## Crystals that contain lead and their calculated density, band gap and volume per atom

We calculated the density, band gap and volume per atom of 6 crystals that contain lead with PBEsol as implemented in VASP 6.6.1, and the table that follows reports the values obtained. The mean atomic mass listed for each crystal follows from its formula alone and does not come from the calculations.

```
crystal,structure,density (g/cm³),band gap (eV),volume per atom (Å³),mean atomic mass (u)
SrZrVPbO6,F-43m,7.00,0.00,12.64,53
Si3SnPbC3,P3m1,5.87,0.00,15.79,56
Zn4PbSeS4,R3m,5.05,0.44,22.22,68
TaFePb2O6,P4/mmm,9.90,0.00,12.54,75
Pb3TeSe2,P-6m2,6.76,0.72,37.16,151
Pb5Te3Se2,R-3m,8.36,0.43,31.31,158
```

The volume per atom and the band gap broadly rise together: crystals whose volume per atom is larger usually also have a larger band gap. One pair that departs from this trend is Pb5Te3Se2 and Zn4PbSeS4. Although the volume per atom of Pb5Te3Se2 is larger (31.31 Å³ compared with 22.22 Å³), its band gap of 0.43 eV is smaller than the 0.44 eV found for Zn4PbSeS4.